The table below lists the effective hole mass and band gap of 13 crystals that contain cadmium, calculated with SCAN in VASP. The crystal structures were relaxed beforehand with another method, PBEsol. The formula alone determines the mean atomic mass, so that column is not a result of the calculations.

\begin{tabular}{lrrrr}
\hline
crystal & structure & hole mass (mₑ) & band gap (eV) & mean atomic mass (u) \\
\hline
CdTe & zinc blende & 0.18 & 1.02 & 120.00 \\
Cd4Te3Se & P-43m & 0.18 & 0.88 & 113.93 \\
Ga2CdTe4 & I-4 & 0.22 & 1.37 & 108.89 \\
Cd2TeSe & P-4m2 & 0.19 & 0.80 & 107.85 \\
Cd4TeSe3 & P-43m & 0.20 & 0.84 & 101.77 \\
MgCd4Te2Se3 & R3m & 0.28 & 0.70 & 96.61 \\
CdSe & zinc blende & 0.21 & 0.96 & 95.69 \\
ZnCd3Se4 & P3m1 & 0.27 & 1.09 & 89.81 \\
MnCdSeS & Cm & 0.33 & 0.89 & 69.59 \\
Zn3Cd2SeS4 & R3m & 0.43 & 1.26 & 62.82 \\
LaScCdO4 & I4mm & 1.16 & 1.23 & 51.47 \\
AlInCdO4 & R3m & 2.66 & 1.46 & 45.46 \\
MgCdGe2O6 & R3 & 2.12 & 3.07 & 37.80 \\
\hline
\end{tabular}

Take the 3 crystals that contain oxygen. Their mean effective hole mass is 1.98 mₑ, against 0.25 mₑ for the others. Where the effective hole mass is larger, the mean atomic mass is usually lower. Cd4TeSe3 and Ga2CdTe4 break the rule: Ga2CdTe4 has a larger effective hole mass (0.22 mₑ against 0.20 mₑ) and still a higher mean atomic mass (108.89 u against 101.77 u). Whether all of these crystals can be made is beyond what such calculations show, and some are only known on paper.